**Table of maximum gap near the Fermi level and substitution energy for gallium-doped crystals that contain tin**

The following table covers 10 gallium-doped crystals that contain tin and gives their maximum gap near the Fermi level and substitution energy as calculated with r2SCAN in GPAW.

| crystal | crystal structure | defect | max. gap near the Fermi level (eV) | substitution energy (eV) |
|---|---|---|---|---|
| Sr2SnS4 | Ama2 | Ga-doped, cell of 28 atoms | 2.986 | 0.8 |
| CdSnF6 | R-3 | Ga-doped, cell of 32 atoms | 4.255 | 0.8 |
| Si7Sn | I-42m | Ga-doped, cell of 32 atoms | 0.581 | 0.2 |
| Cu2ZnSnS4 | I-4 | Ga-doped, cell of 32 atoms | 0.637 | −0.8 |
| Si3Sn | P-4m2 | Ga-doped, cell of 32 atoms | 0.348 | 0.0 |
| Si4Ge5Sn | I-4m2 | Ga-doped, cell of 30 atoms | 0.311 | 0.0 |
| Si5Ge6Sn | Pm | Ga-doped, cell of 24 atoms | 0.484 | 0.1 |
| Si4SnC5 | P3m1 | Ga-doped, cell of 40 atoms | 1.556 | 2.0 |
| SnC | zinc blende | Ga-doped, cell of 32 atoms | 1.140 | 0.2 |
| Si4Ge3Sn | Cm | Ga-doped, cell of 32 atoms | 0.282 | −0.1 |

The maximum gap near the Fermi level ranges from 0.282 eV for Ga-doped Si4Ge3Sn up to 4.255 eV for Ga-doped CdSnF6. In general, where the maximum gap near the Fermi level is larger, the substitution energy is higher too. Ga-doped Cu2ZnSnS4 and Ga-doped Si3Sn go the other way. Ga-doped Cu2ZnSnS4 has the larger maximum gap near the Fermi level, 0.637 eV against 0.348 eV, and still its substitution energy is lower, −0.8 eV against 0.0 eV. All defects are neutral, and their energies refer to atoms exchanged with the pure elements.